Debye temperature, Poisson's ratio and mean nearest-neighbour distance of crystals of four elements

The table lists the Debye temperature, Poisson's ratio and mean nearest-neighbour distance of 9 crystals of four elements. All values were calculated with PBEsol in VASP 6.6.1.

| crystal | structure | elastic Debye temperature (K) | Poisson's ratio | mean nearest-neighbour distance (Å) |
|---|---|---|---|---|
| ScAl2InN4 | P4/mmm | 801.69 | 0.2183 | 2.144 |
| In2BAsP2 | Imm2 | 359.05 | 0.2656 | 2.188 |
| RbScHf2O6 | P4/mmm | 474.53 | 0.2713 | 2.112 |
| Cs2Cd2I3Br3 | R-3m | 152.70 | 0.3028 | 3.070 |
| Ba3In2Cl2O5 | I4/mmm | 297.62 | 0.3052 | 2.440 |
| AlGa2Ag3S6 | P31c | 300.19 | 0.3473 | 2.405 |
| RbK3Na4Te4 | P-43m | 136.27 | 0.3528 | 3.347 |
| NbIn2SbO8 | Cm | 347.75 | 0.3951 | 1.960 |
| LiCo2AgO4 | C2/m | 318.82 | 0.4156 | 1.995 |

- The largest mean nearest-neighbour distance belongs to RbK3Na4Te4 (3.347 Å). The smallest mean nearest-neighbour distance belongs to NbIn2SbO8 (1.960 Å).
- Crystals with a larger mean nearest-neighbour distance mostly have a lower Debye temperature. There are exceptions.
- One exception is ScAl2InN4. It has a larger mean nearest-neighbour distance than NbIn2SbO8 (2.144 Å against 1.960 Å), but its Debye temperature is higher (801.69 K against 347.75 K).
- A similar mean nearest-neighbour distance does not mean a similar Debye temperature. ScAl2InN4 and RbScHf2O6 have 2.144 Å and 2.112 Å, but 801.69 K and 474.53 K.